**Table of ionisation energy and band gap for films that contain zinc**

This table gives calculated values of the ionisation energy and band gap for 14 films that contain zinc. The calculations were carried out with HSE06 in VASP. The atomic positions and cell shapes were optimized in advance with another method, PBEsol.

```
crystal                crystal structure                     film  ionisation energy (eV)  band gap (eV)
Zn3CdHgS5(11-20)                     R3m                    3.9 Å                     6.6           3.18
Mg2ZnCdO4(11-20)                    P3m1                    8.3 Å                     6.6           3.06
InGaZnO4(11-20)                      R3m                    8.3 Å                     7.2           3.00
ZnCdTe2(110)                       I-42d                    4.4 Å                     5.9           2.98
ZnBe3Cd2Te3Se3(10-10)               P31m                    6.1 Å                     6.1           2.92
ZnTe(10-10)                            –  11 Å, Te at the surface                     5.6           2.58
MgZnO2(100)                         Pmmn                    6.0 Å                     5.9           2.48
Mg5Zn5Te6S4(110)                       –   11 Å, S at the surface                     5.9           2.41
ZnCdHgTe3(010)                      Imm2                    9.0 Å                     5.5           1.91
SrZnAsF(100)                           –   8 Å, As at the surface                     4.0           1.76
ZnHgSe2(10-10)                    P6_3mc                    7.2 Å                     5.8           1.52
La2Zn2SbAsO2(100)                      –   8 Å, As at the surface                     3.2           1.46
Mg2ZnO3(10-10)                     P-3m1                    7.8 Å                     5.0           1.17
ZnSnN2(11-20)                       P3m1                    6.8 Å                     5.8           0.78
```

In general, the ionisation energy is higher where the band gap is larger, with some exceptions. The comparison of SrZnAsF(100) with ZnSnN2(11-20) runs against this pattern. Although SrZnAsF(100) has a larger band gap (1.76 eV versus 0.78 eV), its ionisation energy of 4.0 eV is lower than that of ZnSnN2(11-20) (5.8 eV). In this set, InGaZnO4(11-20) stands at the top in ionisation energy, with 7.2 eV, and La2Zn2SbAsO2(100) at the bottom, with 3.2 eV.